## Computed bulk modulus and maximum zone-centre phonon frequency without LO shift for crystals of space group P2/m

We calculated the bulk modulus and maximum zone-centre phonon frequency without LO shift of 13 crystals of space group P2/m with MEAM in LAMMPS. The results are collected in the table.

```
crystal    bulk modulus (GPa)  max. phonon at Γ, no LO shift (cm⁻¹)
Al7Co                      95                                381.51
Cu5Pt                     155                                216.05
CoCu5                     156                                230.70
Al7Co2Ni5                 158                                427.97
MnFe3                     160                                271.93
MnFe2Ni3                  172                                274.20
Mn3Co2Ni7                 180                                306.66
Fe7Co                     183                                296.35
Ni5Pd3                    187                                267.93
Ni5Pd                     187                                302.48
Ni7Pd                     188                                312.00
Fe3Co2Ni                  203                                304.44
Co5Ni                     206                                291.46
```

A plot of the bulk modulus against the maximum zone-centre phonon frequency without LO shift would show no clear trend for this set. In this set, Al7Co has the lowest bulk modulus, 95 GPa, and Co5Ni the highest, 206 GPa. A mean bulk modulus of 185 GPa is found for the 8 crystals that contain nickel, against 150 GPa for the remaining ones.